Calculations with PBEsol, run in GPAW, gave the mean nearest-neighbour distance and formation energy of 13 crystals that contain niobium, which are listed in the table.

| crystal | structure | mean nearest-neighbour distance (Å) | formation energy (eV/atom) |
|---|---|---|---|
| Ti2NbVSi4 | Pmmm | 2.552 | -0.482 |
| Nb6AlGa | Pm-3 | 2.612 | -0.200 |
| ScTaNb2Mn2 | Imm2 | 2.633 | -0.032 |
| NbO2 | I4_1/amd | 1.998 | -2.626 |
| TaNb2P3 | Fdd2 | 2.515 | -1.089 |
| Nb4GaSe8 | F-43m | 2.489 | -0.853 |
| TaNb2C3 | Immm | 2.215 | -0.663 |
| Nb4N5 | I4/m | 2.097 | -1.255 |
| NbMoN2 | P4/mmm | 2.158 | -0.728 |
| NbRhPb | half-Heusler | 2.689 | -0.174 |
| TaNb2SbC2S2 | Pmm2 | 2.334 | -0.383 |
| Hf2Ti2NbC5 | Imm2 | 2.199 | -0.877 |
| NbInO4 | P2/c | 1.947 | -2.327 |

A larger mean nearest-neighbour distance tended to go with a higher formation energy in this set. The tendency did not hold for TaNb2P3 and TaNb2C3. Although the mean nearest-neighbour distance of TaNb2P3 was larger (2.515 Å, compared with 2.215 Å), its formation energy came out lower (-1.089 eV/atom, compared with -0.663 eV/atom). Of the crystals in the table, NbRhPb had the largest mean nearest-neighbour distance, at 2.689 Å, and NbInO4 the smallest mean nearest-neighbour distance, at 1.947 Å.

These calculations did not show whether all of these crystals can be made, and some of them exist only on paper.